# Calculated shear modulus, formation energy, volume per atom and bulk modulus, crystals of space group P-3m1

Below: shear modulus, formation energy, volume per atom and bulk modulus for 7 crystals of space group P-3m1, as calculated with PET-MAD-S 1.6 in UPET.

```
crystal      shear modulus (GPa)  formation energy (eV/atom)  volume per atom (Å³)  bulk modulus (GPa)
Al2CdCu                    29.01                       0.038                18.618               71.06
ZrTaWC3                   153.04                      -0.561                11.404              263.47
ScAg3Bi2Se6                19.53                      -0.628                23.889               60.84
Sr3SeS2                    32.73                      -2.469                28.667               50.05
KInBr2                      7.41                      -1.429                36.304               17.20
Ge3Se2S                    36.17                      -0.146                21.575               57.33
Na3ICl2                    14.15                      -1.915                25.491               24.10
```

Crystals with a higher bulk modulus mostly had a smaller volume per atom. Against this tendency, the volume per atom of ScAg3Bi2Se6 (23.889 Å³) was larger than that of Ge3Se2S (21.575 Å³), even though ScAg3Bi2Se6 had the higher bulk modulus (60.84 GPa against 57.33 GPa). KInBr2 came out with the largest volume per atom (36.304 Å³), while ZrTaWC3 had the smallest volume per atom (11.404 Å³).